**Values of band gaps in crystals that contain mercury**

This table covers 14 crystals that contain mercury. Their band gaps were obtained from calculations with HSE06@PBE in GPAW. The calculations start from structures that had already been relaxed with PBE. Mean atomic masses in the table follow from the formulas and are not outputs of the calculations.

```
crystal	band gap (eV)	mean atomic mass (u)
ZnHgC2O6 (R-3)	3.45	38.6
Mg3HgSeS3 (P3m1)	1.62	56.1
HgWTeO6 (P-42_1m)	3.76	67.6
Zn6Hg2SeS7 (P3m1)	1.69	68.6
MgZn2HgSe2S2 (P1)	1.92	72.2
HgHF (half-Heusler)	1.71	73.5
Cd2HgS3 (Imm2)	1.34	86.9
ZnHgSeS (R3m)	1.05	94.3
MgHg2SeS2 (P3m1)	0.97	94.8
Zn2CdHgSe4 (P3m1)	0.88	95.0
Zn2Cd5HgSe8 (P3m1)	0.92	95.3
Hg4GeS6 (Cc)	1.11	97.0
Ca2HgSn (I4/mmm)	0.28	99.9
Zn2CdHgTe4 (P-42m)	1.05	119.3
```

Crystals with a higher mean atomic mass generally have a smaller band gap. One departure from the trend concerns Zn2CdHgTe4 and Zn2CdHgSe4. The mean atomic mass is 119.3 u for Zn2CdHgTe4 and 95.0 u for Zn2CdHgSe4, while the band gap is 1.05 eV and 0.88 eV respectively, so the band gap of Zn2CdHgTe4 is larger.